Computed Fermi velocity and density of states near the Fermi level, crystals that contain selenium

I ran LDA calculations in GPAW for 8 crystals that contain selenium and collected their Fermi velocity and density of states near the Fermi level in the table below. The geometries come from an earlier relaxation with rev-vdW-DF2. The mean atomic mass in the table is not a calculated result. It follows from the formula.

<table>
<tr><th>crystal</th><th>mean Fermi velocity (×10⁵ m/s)</th><th>DOS within 0.2 eV of the Fermi level (states/eV per atom)</th><th>mean atomic mass (u)</th></tr>
<tr><td>Cr2TeSe (P4mm)</td><td>2.1</td><td>0.9</td><td>77.64</td></tr>
<tr><td>NiSe (P4/nmm)</td><td>3.0</td><td>1.1</td><td>68.83</td></tr>
<tr><td>Ni2SeS (P4mm)</td><td>3.2</td><td>1.2</td><td>57.10</td></tr>
<tr><td>FeCoTeSe (Pmm2)</td><td>3.2</td><td>0.5</td><td>80.34</td></tr>
<tr><td>TiTeSe (P3m1)</td><td>3.5</td><td>0.4</td><td>84.81</td></tr>
<tr><td>NiSe (zinc blende)</td><td>5.3</td><td>1.0</td><td>68.83</td></tr>
<tr><td>PtTeSe (P3m1)</td><td>5.3</td><td>0.4</td><td>133.88</td></tr>
<tr><td>HgSnTeSe (R3m)</td><td>7.4</td><td>0.4</td><td>131.47</td></tr>
</table>

Sorting by mean atomic mass roughly reverses the order by density of states near the Fermi level, since higher mean atomic masses tend to come with lower densities of states near the Fermi level.